Table of shear modulus, transverse speed of sound and mean nearest-neighbour distance: crystals that contain titanium

I computed the shear modulus, transverse speed of sound and mean nearest-neighbour distance for 17 crystals that contain titanium with MACE-MPA-0, using MACE, and collect the results in the following table. The mean atomic mass is not a result of my calculations. It follows directly from the formula.

| crystal | shear modulus (GPa) | transverse speed of sound (km/s) | mean atomic mass (u) | mean nearest-neighbour distance (Å) |
|---|---|---|---|---|
| TiGe2O6 (C2) | 19.81 | 2.46 | 32.1 | 1.77 |
| TiNbP2 (Imm2) | 100.07 | 4.26 | 50.7 | 2.49 |
| Ti2NiMo (P4/mmm) | 42.63 | 2.47 | 62.6 | 2.68 |
| BaTiAl2O6 (P4/mmm) | 81.09 | 3.94 | 33.5 | 2.00 |
| TiSiO4 (P2) | 20.27 | 2.90 | 23.3 | 1.68 |
| TiCo2SnO6 (R3) | 59.17 | 3.25 | 38.0 | 1.99 |
| Sc2TiInO6 (R3) | 62.28 | 3.58 | 34.9 | 2.06 |
| MgTiN2 (I-42d) | 58.15 | 4.23 | 25.0 | 1.98 |
| TiAlAg (P3m1) | 25.94 | 2.09 | 60.9 | 2.83 |
| SrTi2SnO6 (P4/mmm) | 91.85 | 4.13 | 39.8 | 2.13 |
| ZrHf4Ti3O4 (Cm) | 67.98 | 2.64 | 84.4 | 2.21 |
| HfTiTaN3 (P-3m1) | 108.73 | 3.06 | 74.9 | 2.18 |
| ZrTiGe (Cmcm) | 64.46 | 3.17 | 70.6 | 2.68 |
| TiV2WGe8 (C222) | 102.44 | 3.50 | 76.2 | 2.61 |
| Ti4V4CN7 (Amm2) | 140.57 | 4.93 | 31.6 | 2.06 |
| ZrTiV4Si12 (P2) | 125.07 | 5.18 | 37.8 | 2.50 |
| CeTiS2 (R-3m) | 41.92 | 2.74 | 63.0 | 2.59 |

Crystals with a higher transverse speed of sound mostly have a higher shear modulus as well. I note an exception in MgTiN2 and HfTiTaN3: MgTiN2 has the higher transverse speed of sound (4.23 km/s, against 3.06 km/s for HfTiTaN3), while its shear modulus of 58.15 GPa is lower than the 108.73 GPa of HfTiTaN3.

The shear modulus ranges from 19.81 GPa for TiGe2O6 up to 140.57 GPa for Ti4V4CN7. Averaged over the 3 crystals that contain vanadium, the shear modulus is 122.69 GPa. The remaining crystals average 60.31 GPa.